Band gap and volume per atom of crystals that contain selenium

For 7 crystals that contain selenium, the band gap and volume per atom were calculated at the r2SCAN+rVV10 level in VASP 6.6.1. The results are tabulated below. The mean atomic mass column was taken from the formula, not from the calculations.

| crystal | mean atomic mass (u) | band gap (eV) | volume per atom (Å³) |
|---|---|---|---|
| Be4SeS3 (P-43m) | 26.4 | 3.05 | 15.04 |
| W4Se7S (P3m1) | 110.0 | 0.90 | 20.42 |
| Ge2Bi2Te4Se (Cm) | 128.1 | 0.55 | 31.74 |
| Sb2Se3 (R-3m) | 96.1 | 0.15 | 27.17 |
| TiMoTe2Se2 (P3m1) | 92.8 | 0.00 | 24.07 |
| TiWSe2S2 (P3m1) | 75.6 | 0.00 | 19.99 |
| Cd2TeSe (P4/nmm) | 107.8 | 0.00 | 25.42 |

The 3 crystals that contain sulfur had a mean band gap of 1.32 eV, the others one of 0.18 eV. Sorting the entries by volume per atom did not bring any order into the band gap.